## Calculated minimum optical phonon frequency and density of crystals that contain indium

The table below lists the minimum optical phonon frequency and density of 15 crystals that contain indium, calculated with PET-OMat-S in UPET 0.3.1.

\begin{tabular}{lrrr}
\hline
crystal & structure & min. optical phonon at Γ (cm⁻¹) & density (g/cm³) \\
\hline
YSc2InN4 & I4/mmm & 112 & 5.68 \\
Li2LaIn & Heusler & 93 & 4.92 \\
Y2ScInN4 & R3m & 86 & 6.06 \\
InBSbN & R3m & 80 & 6.12 \\
AlGa4In3N8 & Pm & 76 & 6.03 \\
Al2GaInP4 & P-4m2 & 70 & 3.40 \\
GaIn5Pt3 & I-4m2 & 47 & 10.35 \\
Ga4InSb2As3 & Imm2 & 40 & 5.22 \\
In8Sb5As3 & Pm & 32 & 5.37 \\
Ga3In2Sb5 & R3m & 26 & 5.32 \\
In7Pd2Sn3 & P3m1 & 24 & 7.22 \\
InCo3AgBi & P-6m2 & -40 & 10.19 \\
InCu6Sn & Pmm2 & -44 & 8.29 \\
GaIn3As3N & R3m & -47 & 5.39 \\
In2GeTe2S2 & Imm2 & -134 & 5.46 \\
\hline
\end{tabular}

Within this set, the minimum optical phonon frequency does not follow the density in any recognizable way. Values of the density extend from 10.35 g/cm³ in the case of GaIn5Pt3 to 3.40 g/cm³ in the case of Al2GaInP4.

Imaginary phonon frequencies appear in the table with a negative sign. Their presence means that the structure, as given, is not stable.